### The Fermi velocity and degree of spin polarisation near the Fermi level of crystals that contain nickel

We calculate the Fermi velocity and degree of spin polarisation near the Fermi level of 14 crystals that contain nickel with SCAN, using VASP 6.6.1, and collect the values in the table below. For the structures, we rely on a prior relaxation with PBE. Unlike the other values, the mean atomic mass follows from the formula and requires no calculation.

| crystal | structure | mean Fermi velocity (×10⁵ m/s) | mean atomic mass (u) | degree of spin polarisation (%) |
|---|---|---|---|---|
| NiPt | R-3m | 7.649 | 127 | 8.3 |
| NiAg2Pt | P3m1 | 6.280 | 117 | 30.9 |
| Ni2PdPt | I4/mmm | 3.498 | 105 | 64.1 |
| NiCu2Pt | P3m1 | 4.971 | 95 | 39.7 |
| CoNiCuPt | P4mm | 3.408 | 94 | 58.4 |
| MnCoNiPt | P4mm | 3.762 | 92 | 59.5 |
| NiPd | WC type | 2.819 | 83 | 76.2 |
| MnNi2Pd | I4/mmm | 2.704 | 70 | 67.8 |
| NbNi3 | Cu3Au type | 1.610 | 67 | 67.6 |
| MnNi2Ge | Heusler | 5.101 | 61 | 19.5 |
| NiCu | R-3m | 3.749 | 61 | 60.5 |
| Mn2CoNi | Pmm2 | 2.061 | 57 | 9.6 |
| Al2CoNi | P4/mmm | 6.528 | 43 | 16.0 |
| LiNiO2 | R-3m | 1.859 | 24 | 100.0 |

The degree of spin polarisation near the Fermi level and the Fermi velocity largely run against each other: a higher degree of spin polarisation near the Fermi level usually comes with a lower Fermi velocity. Compared with Mn2CoNi, MnCoNiPt has a higher degree of spin polarisation near the Fermi level, 59.5 % against 9.6 %, but a Fermi velocity that is higher, 3.762 ×10⁵ m/s against 2.061 ×10⁵ m/s. LiNiO2 has the highest degree of spin polarisation near the Fermi level in the table, 100.0 %, and NiPt has the lowest, 8.3 %.